Values of density and band gap were computed with GFN1-xTB in tblite for 9 crystals of two elements. They are listed below. The column of mean atomic mass is derived from the formula of each crystal rather than calculated.

\begin{tabular}{lrrrr}
\hline
crystal & structure & mean atomic mass (u) & density (g/cm³) & band gap (eV) \\
\hline
Si13Ge3 & Cm & 36 & 2.70 & 0.437 \\
SiGe & P-6m2 & 50 & 3.61 & 0.260 \\
Ge15Sn & P3m1 & 76 & 5.06 & 0.000 \\
Ge3C & R3m & 57 & 5.13 & 0.000 \\
Ge3C2 & R3m & 48 & 5.22 & 0.000 \\
GeC & Pnnm & 42 & 5.51 & 1.262 \\
AgI & rock salt & 117 & 6.74 & 1.700 \\
Nb5Se4 & I4/m & 87 & 7.99 & 0.000 \\
WS2 & P6\_3/mmc & 83 & 8.04 & 1.847 \\
\hline
\end{tabular}

A higher density usually goes together with a higher mean atomic mass in this table. GeC has a higher density than Ge15Sn (5.51 g/cm³ against 5.06 g/cm³), but its mean atomic mass is lower (42 u against 76 u). The lower density of Ge15Sn compared with GeC follows from the room its atoms occupy, 24.8 Å³ per atom against 12.8 Å³. This outweighs their higher mean mass.